Films with (100) faces and their calculated density of states near the Fermi level, work function and net spin moment per atom

The following table gives density of states near the Fermi level, work function and net spin moment per atom for 17 films with (100) faces. The values were obtained from PBEsol calculations performed with VASP.

| crystal | crystal structure | film | DOS within 0.2 eV of the Fermi level (states/eV per atom) | work function (eV) | net moment per atom (μB) |
|---|---|---|---|---|---|
| Co6Ru(100) | C2/m | 11.7 Å | 1.522 | 4.547 | 1.3 |
| MnFe3Ni(100) | – | 12 Å, Mn at the surface | 1.467 | 4.507 | 2.0 |
| CoRh(100) | C2/m | 12.5 Å | 1.411 | 5.170 | 1.1 |
| Co6Ir(100) | C2/m | 12.4 Å | 1.205 | 4.785 | 1.5 |
| FeCo8(100) | I4/mmm | 7.4 Å | 1.162 | 4.450 | 1.8 |
| FeCo3(100) | P2/m | 8.4 Å | 1.125 | 4.468 | 1.9 |
| Fe2Ni3(100) | C2/m | 7.2 Å | 1.057 | 4.402 | 1.5 |
| Fe3Ni2Pt(100) | Cmmm | 7.2 Å | 1.033 | 4.826 | 1.7 |
| Fe2TeSe(100) | Pmmn | 5.8 Å | 1.000 | 4.648 | 0.8 |
| MnCo2WP2(100) | Pmn2_1 | 5.3 Å | 0.996 | 4.810 | 0.5 |
| LaYFe2Si2(100) | – | 8 Å, Y at the surface | 0.835 | 3.334 | 0.4 |
| ZrCoNiSi2(100) | I-4m2 | 7.4 Å | 0.833 | 4.440 | 0.0 |
| LiLaFe2Si2(100) | – | 8 Å, Li at the surface | 0.811 | 4.031 | 0.5 |
| FeCoB2(100) | I-4m2 | 5.8 Å | 0.705 | 5.031 | 0.4 |
| CsMnP(100) | P4/nmm | 3.8 Å | 0.693 | 2.912 | 0.9 |
| Mg3ZnCuO5(100) | – | 9 Å, Cu at the surface | 0.654 | 6.015 | 0.0 |
| MnGaNi2(100) | I4/mmm | 3.7 Å | 0.581 | 4.382 | 1.1 |

Crystals with a higher density of states near the Fermi level tend to have a larger net spin moment per atom as well. LaYFe2Si2(100) and MnGaNi2(100) run against this tendency. The density of states near the Fermi level of LaYFe2Si2(100) is higher (0.835 states/eV per atom against 0.581 states/eV per atom), yet its net spin moment per atom is smaller (0.4 μB against 1.1 μB). Co6Ru(100) and FeCo3(100) also do not follow the trend. The density of states near the Fermi level is higher for Co6Ru(100) (1.522 states/eV per atom) than for FeCo3(100) (1.125 states/eV per atom), while the net spin moment per atom of Co6Ru(100) (1.3 μB) is smaller than that of FeCo3(100) (1.9 μB). Of the crystals listed, 3 contain silicon. Their mean net spin moment per atom is 0.3 μB, while that of the others is 1.2 μB.